This table collects the calculated volume per atom and minimum direct gap of 12 crystals of three elements. The unnamed code serves for all calculations, which use PBE+D3(BJ).

| crystal | structure | volume per atom (Å³) | minimum direct gap (eV) |
|---|---|---|---|
| LiSbO2 | P3m1 | 14.96 | 1.81 |
| AlBN2 | Imm2 | 9.60 | 2.72 |
| Y2SeS2 | P-3m1 | 32.09 | 1.91 |
| Cd2BrCl3 | P3m1 | 26.03 | 2.88 |
| W4SeS7 | R3m | 17.71 | 1.60 |
| AlCuO2 | R-3m | 9.98 | 2.58 |
| ZrHfCl8 | P2 | 27.74 | 3.62 |
| Mo2Se3S | P-3m1 | 19.10 | 0.85 |
| HfBr2F2 | Cmmm | 28.71 | 2.56 |
| Bi4Sb2Te9 | Cm | 32.96 | 0.15 |
| AlBiO3 | R-3 | 13.93 | 3.26 |
| SrIF | P4/nmm | 26.26 | 4.39 |

The table spans volume per atom values between 9.60 Å³, for AlBN2, and 32.96 Å³, for Bi4Sb2Te9. In this set, the minimum direct gap does not follow the volume per atom in any evident way. We split the table into the 3 crystals that contain aluminium and the others. Their mean volume per atom is 11.17 Å³ and 25.06 Å³, respectively.